Band gap and mean nearest-neighbour distance across single layers

For 15 single layers I calculated the band gap and mean nearest-neighbour distance with PBEsol, using VASP. The results are in the table below.

| crystal | band gap (eV) | mean nearest-neighbour distance (Å) |
|---|---|---|
| AlInO3 | 0.7 | 1.97 |
| CrAlBr6 | 1.8 | 2.48 |
| CuSe | 0.0 | 2.41 |
| SrSn3O4 | 1.7 | 2.18 |
| ZrHfP2ICl | 1.1 | 2.60 |
| GeSn2Te4Se2 | 0.0 | 2.75 |
| Zr2Hf4Se7S5 | 0.6 | 2.57 |
| PbICl | 2.7 | 2.99 |
| GaTlTeSe | 0.0 | 2.64 |
| CuBr2 | 0.0 | 2.54 |
| VSn3S8 | 0.0 | 2.47 |
| InSb3Se3S3 | 0.7 | 2.69 |
| Ge4Se3S | 1.0 | 2.46 |
| CdPO3 | 1.5 | 1.72 |
| ZnCdI4 | 2.2 | 2.86 |

Knowing the band gap of a crystal here tells you little about its mean nearest-neighbour distance. Of all entries, PbICl has the largest mean nearest-neighbour distance, at 2.99 Å, and CdPO3 has the smallest, at 1.72 Å.